**Point defects in crystals that contain germanium: defect formation energy, maximum shift of a host atom and outward shift of the neighbours**

Below are the defect formation energy, maximum shift of a host atom and outward shift of the neighbours of 15 point defects in crystals that contain germanium. All values were calculated with r2SCAN in the unnamed code.

```json
[
  {"crystal": "GeSnO4", "crystal structure": "P2/c", "defect": "O vacancy (next to 1 Ge and 2 Sn), cell of 23 atoms", "defect formation energy (eV)": 4.523, "max. shift of a host atom (Å)": 0.231, "mean outward shift of neighbours (Å)": -0.04},
  {"crystal": "Si3Ge4Sn", "crystal structure": "P-4m2", "defect": "Ge-on-Sn antisite, cell of 32 atoms", "defect formation energy (eV)": -0.247, "max. shift of a host atom (Å)": 0.127, "mean outward shift of neighbours (Å)": -0.13},
  {"crystal": "Ge2SnTe2Se", "crystal structure": "Cm", "defect": "Ge-on-Sn antisite, cell of 24 atoms", "defect formation energy (eV)": 0.454, "max. shift of a host atom (Å)": 0.121, "mean outward shift of neighbours (Å)": -0.08},
  {"crystal": "Ge3C", "crystal structure": "P2/m", "defect": "C vacancy, cell of 31 atoms", "defect formation energy (eV)": 0.382, "max. shift of a host atom (Å)": 1.686, "mean outward shift of neighbours (Å)": 0.26},
  {"crystal": "Si7Ge4Sn", "crystal structure": "Cm", "defect": "Sn-on-Si antisite (site 7 of 7), cell of 24 atoms", "defect formation energy (eV)": 0.376, "max. shift of a host atom (Å)": 0.177, "mean outward shift of neighbours (Å)": 0.14},
  {"crystal": "SiGe4Sn", "crystal structure": "P3m1", "defect": "Sn-on-Si antisite, cell of 54 atoms", "defect formation energy (eV)": -0.064, "max. shift of a host atom (Å)": 0.207, "mean outward shift of neighbours (Å)": 0.17},
  {"crystal": "LaCuAuGe2", "crystal structure": "I-4m2", "defect": "Au-on-La antisite, cell of 25 atoms", "defect formation energy (eV)": 4.701, "max. shift of a host atom (Å)": 0.338, "mean outward shift of neighbours (Å)": 0.00},
  {"crystal": "Si2Ge3SnN8", "crystal structure": "Pm", "defect": "N vacancy (site 3 of 8), cell of 41 atoms", "defect formation energy (eV)": 4.632, "max. shift of a host atom (Å)": 0.286, "mean outward shift of neighbours (Å)": -0.03},
  {"crystal": "Si5Ge7Sn2", "crystal structure": "Imm2", "defect": "Ge vacancy (site 2 of 4), cell of 27 atoms", "defect formation energy (eV)": 2.280, "max. shift of a host atom (Å)": 1.825, "mean outward shift of neighbours (Å)": -0.46},
  {"crystal": "Si3GeO8", "crystal structure": "Cmmm", "defect": "Ge-on-Si antisite (site 1 of 2), cell of 48 atoms", "defect formation energy (eV)": 3.349, "max. shift of a host atom (Å)": 0.077, "mean outward shift of neighbours (Å)": 0.07},
  {"crystal": "ZrGeTe4", "crystal structure": "Cmc2_1", "defect": "Zr vacancy, cell of 35 atoms", "defect formation energy (eV)": 5.358, "max. shift of a host atom (Å)": 0.340, "mean outward shift of neighbours (Å)": -0.01},
  {"crystal": "Ca2Ge", "crystal structure": "antifluorite", "defect": "Ge vacancy, cell of 47 atoms", "defect formation energy (eV)": 3.401, "max. shift of a host atom (Å)": 0.123, "mean outward shift of neighbours (Å)": 0.12},
  {"crystal": "Si3Ge5Sn2", "crystal structure": "Imm2", "defect": "Ge-on-Si antisite (site 1 of 2), cell of 30 atoms", "defect formation energy (eV)": -0.029, "max. shift of a host atom (Å)": 0.046, "mean outward shift of neighbours (Å)": 0.04},
  {"crystal": "Sc4Co7Ge6", "crystal structure": "Im-3m", "defect": "Ge vacancy, cell of 33 atoms", "defect formation energy (eV)": 3.461, "max. shift of a host atom (Å)": 0.206, "mean outward shift of neighbours (Å)": 0.03},
  {"crystal": "W5Ge3", "crystal structure": "P6_3/mcm", "defect": "W-on-Ge antisite, cell of 32 atoms", "defect formation energy (eV)": -0.375, "max. shift of a host atom (Å)": 0.194, "mean outward shift of neighbours (Å)": -0.01}
]
```

The outward shift of the neighbours of the C vacancy in Ge3C, 0.26 Å, is the largest value in the table, and that of the Ge vacancy in Si5Ge7Sn2, -0.46 Å, is the smallest. No clear connection between the outward shift of the neighbours and the defect formation energy can be seen in this table. The defects are neutral, and their energies are given for atoms exchanged with the pure elements.